Below are 8 single layers that contain iodine with their electron affinity and maximum atomic spin moment. The values come from PBEsol calculations in GPAW 26.7.0.

| crystal | electron affinity (eV) | max. spin moment of an atom (μB) |
|---|---|---|
| MnPbI2Cl2 | 4.0 | 4.303 |
| CrI3 | 4.4 | 2.788 |
| CrIBr2 | 4.5 | 2.762 |
| NiI2 | 4.9 | 1.240 |
| CrGaS2I2 | 5.0 | 2.663 |
| Na2ReI3Br3 | 5.1 | 2.147 |
| Na2ReI4Br2 | 5.1 | 2.141 |
| Na2ReI6 | 5.2 | 2.126 |

Of all the entries, Na2ReI6 has the largest electron affinity, at 5.2 eV. The smallest is that of MnPbI2Cl2, at 4.0 eV. Crystals with a larger electron affinity mostly have a smaller maximum atomic spin moment.

Na2ReI3Br3 and NiI2 go against this: Na2ReI3Br3 has the larger electron affinity (5.1 eV against 4.9 eV), yet its maximum atomic spin moment is larger (2.147 μB against 1.240 μB). Crystals that contain rhenium (3 of them) have an average electron affinity of 5.1 eV, and the others one of 4.6 eV.